## Table of lattice parameter a and density: crystals with the bcc structure

This table holds calculated lattice parameter a and density for 7 crystals with the bcc structure. The calculations were done in VASP 6.6.1 at the r2SCAN level.

| crystal | a (Å) | density (g/cm³) |
|---|---|---|
| Y | 4.069 | 4.4 |
| Rh | 3.048 | 12.1 |
| Ru | 3.036 | 12.0 |
| Yb | 4.062 | 8.6 |
| Ce | 3.763 | 8.7 |
| Pd | 3.114 | 11.7 |
| Hf | 3.534 | 13.4 |

If one sorts the crystals by lattice parameter a, the density mostly moves the other way: a larger lattice parameter a tends to come with a lower density. The tendency does not hold for Hf and Ru. With 3.534 Å against 3.036 Å, Hf has the larger lattice parameter a, but with 13.4 g/cm³ against 12.0 g/cm³, its density is higher.